## Defect formation energy and maximum gap near the Fermi level across a set of tellurium vacancies

For 14 tellurium vacancies I calculated the defect formation energy and maximum gap near the Fermi level with PBE+D3(BJ), using the unnamed code. The results are in the table.

<table>
<tr><th>crystal</th><th>crystal structure</th><th>defect</th><th>defect formation energy (eV)</th><th>max. gap near the Fermi level (eV)</th></tr>
<tr><td>In4TeSeS2</td><td>P3m1</td><td>Te vacancy, −1.5% biaxial strain in the (0001) plane, cell of 31 atoms</td><td>1.040</td><td>0.53</td></tr>
<tr><td>Sb4Te3S3</td><td>P1</td><td>Te vacancy (site 3 of 3), cell of 39 atoms</td><td>1.312</td><td>0.35</td></tr>
<tr><td>Bi2Sb4Te9</td><td>Cm</td><td>Te vacancy (site 1 of 9), cell of 29 atoms</td><td>1.508</td><td>0.23</td></tr>
<tr><td>In2TeSe</td><td>Cm</td><td>Te vacancy (site 1 of 4), cell of 31 atoms</td><td>1.517</td><td>0.62</td></tr>
<tr><td>BiSb3Te5Se</td><td>Cm</td><td>Te vacancy (site 3 of 5), cell of 29 atoms</td><td>1.565</td><td>0.21</td></tr>
<tr><td>Sb2Te2S</td><td>R3m</td><td>Te vacancy (3-fold site), cell of 34 atoms</td><td>1.571</td><td>0.21</td></tr>
<tr><td>BiSb3Te6</td><td>Cm</td><td>Te vacancy (site 2 of 6), cell of 29 atoms</td><td>1.594</td><td>0.25</td></tr>
<tr><td>Bi2Sb4Te7Se2</td><td>Cm</td><td>Te vacancy (site 2 of 7), cell of 29 atoms</td><td>1.623</td><td>0.32</td></tr>
<tr><td>As2Te3</td><td>C2/m</td><td>Te vacancy (site 1 of 3), cell of 29 atoms</td><td>1.678</td><td>0.26</td></tr>
<tr><td>BiSb5Te6Se3</td><td>Cm</td><td>Te vacancy (site 5 of 6), cell of 44 atoms</td><td>1.687</td><td>0.24</td></tr>
<tr><td>Bi2Te3</td><td>R-3m</td><td>Te vacancy (3-fold site), cell of 34 atoms</td><td>1.715</td><td>0.42</td></tr>
<tr><td>In4Te2SeS</td><td>P3m1</td><td>Te vacancy (site 1 of 2), cell of 31 atoms</td><td>1.765</td><td>0.29</td></tr>
<tr><td>BiSb5Te9</td><td>Cm</td><td>Te vacancy (site 6 of 9), cell of 29 atoms</td><td>1.813</td><td>0.21</td></tr>
<tr><td>Ga3InTe2Se2</td><td>P3m1</td><td>Te vacancy (site 1 of 2), cell of 31 atoms</td><td>2.487</td><td>0.26</td></tr>
</table>

For the 4 crystals that contain indium, the maximum gap near the Fermi level averaged 0.42 eV, compared with 0.27 eV for the remaining ones. There was no clear trend between the maximum gap near the Fermi level and the defect formation energy in this set.

The defects were neutral, and their energies were for atoms exchanged with the pure elements.